### Computed volume per atom, maximum atomic spin moment and effective hole mass for a set of crystals of 5 elements

Each row gives the volume per atom, maximum atomic spin moment and effective hole mass of one of 6 crystals of 5 elements, as calculated with PBEsol in VASP.

| crystal | structure | volume per atom (Å³) | max. spin moment of an atom (μB) | hole mass (mₑ) |
|---|---|---|---|---|
| MnCdCu4Si2Se8 | Pm | 21.5 | 4.14 | 0.24 |
| MgMnCu4Si2S8 | Pm | 18.1 | 4.11 | 0.69 |
| K2MnCdCu2S4 | P-4m2 | 20.6 | 4.05 | 0.81 |
| KCrSbAsS7 | P1 | 24.8 | 2.62 | 1.63 |
| ZnCuH4S2O10 | P-1 | 9.9 | 0.64 | 3.82 |
| ScFeBiSbO6 | R3 | 13.1 | 3.91 | 6.22 |

Of all entries, MnCdCu4Si2Se8 has the largest maximum atomic spin moment, at 4.14 μB, and ZnCuH4S2O10 the smallest, at 0.64 μB. The tendency is clear but not strict: a larger effective hole mass usually means a smaller maximum atomic spin moment. ScFeBiSbO6 goes against this: its effective hole mass is larger than that of KCrSbAsS7 (6.22 mₑ against 1.63 mₑ), yet its maximum atomic spin moment is larger (3.91 μB against 2.62 μB). Mean maximum atomic spin moment: 4.10 μB for the 3 crystals that contain manganese, 2.39 μB for the rest.